The table lists the maximum zone-centre phonon frequency without LO shift, lattice parameter a and density of 13 crystals of space group P-3m1 that contain bromine, which we calculate with PBEsol in VASP 6.6.1.

```json
[
  {"crystal": "Sc3C2Br", "max. phonon at Γ, no LO shift (cm⁻¹)": 604.02, "a (Å)": 3.3997, "density (g/cm³)": 4.30},
  {"crystal": "Li2CuBr3", "max. phonon at Γ, no LO shift (cm⁻¹)": 353.96, "a (Å)": 3.8108, "density (g/cm³)": 4.55},
  {"crystal": "CuAg2Br3", "max. phonon at Γ, no LO shift (cm⁻¹)": 146.58, "a (Å)": 3.8653, "density (g/cm³)": 6.77},
  {"crystal": "Na2CuBr3", "max. phonon at Γ, no LO shift (cm⁻¹)": 213.74, "a (Å)": 4.0067, "density (g/cm³)": 4.21},
  {"crystal": "Na3BrCl2", "max. phonon at Γ, no LO shift (cm⁻¹)": 226.85, "a (Å)": 4.0341, "density (g/cm³)": 2.62},
  {"crystal": "KAgBr2", "max. phonon at Γ, no LO shift (cm⁻¹)": 148.85, "a (Å)": 4.2355, "density (g/cm³)": 4.53},
  {"crystal": "K2AgBr3", "max. phonon at Γ, no LO shift (cm⁻¹)": 162.89, "a (Å)": 4.3995, "density (g/cm³)": 3.92},
  {"crystal": "K3BrCl2", "max. phonon at Γ, no LO shift (cm⁻¹)": 176.25, "a (Å)": 4.4866, "density (g/cm³)": 2.32},
  {"crystal": "KTlBr2", "max. phonon at Γ, no LO shift (cm⁻¹)": 125.19, "a (Å)": 4.5332, "density (g/cm³)": 4.73},
  {"crystal": "Rb3BrCl2", "max. phonon at Γ, no LO shift (cm⁻¹)": 146.46, "a (Å)": 4.6945, "density (g/cm³)": 3.08},
  {"crystal": "CsKBr2", "max. phonon at Γ, no LO shift (cm⁻¹)": 123.49, "a (Å)": 4.7248, "density (g/cm³)": 3.39},
  {"crystal": "Cs2NaBr3", "max. phonon at Γ, no LO shift (cm⁻¹)": 141.19, "a (Å)": 4.7335, "density (g/cm³)": 3.76},
  {"crystal": "CsRbBr2", "max. phonon at Γ, no LO shift (cm⁻¹)": 89.56, "a (Å)": 4.8338, "density (g/cm³)": 3.63}
]
```

- Of all entries, Sc3C2Br shows the highest maximum zone-centre phonon frequency without LO shift (604.02 cm⁻¹) and CsRbBr2 the lowest maximum zone-centre phonon frequency without LO shift (89.56 cm⁻¹).
- Crystals with a higher maximum zone-centre phonon frequency without LO shift mostly have a smaller lattice parameter a.
- The tendency does not hold for K3BrCl2 and CuAg2Br3. Although K3BrCl2 has the higher maximum zone-centre phonon frequency without LO shift of the two, 176.25 cm⁻¹ against 146.58 cm⁻¹, its lattice parameter a of 4.4866 Å is larger than the 3.8653 Å of CuAg2Br3.
- A close match in maximum zone-centre phonon frequency without LO shift (146.58 cm⁻¹ for CuAg2Br3, 146.46 cm⁻¹ for Rb3BrCl2) does not carry over to the lattice parameter a, which is 3.8653 Å for CuAg2Br3 and 4.6945 Å for Rb3BrCl2.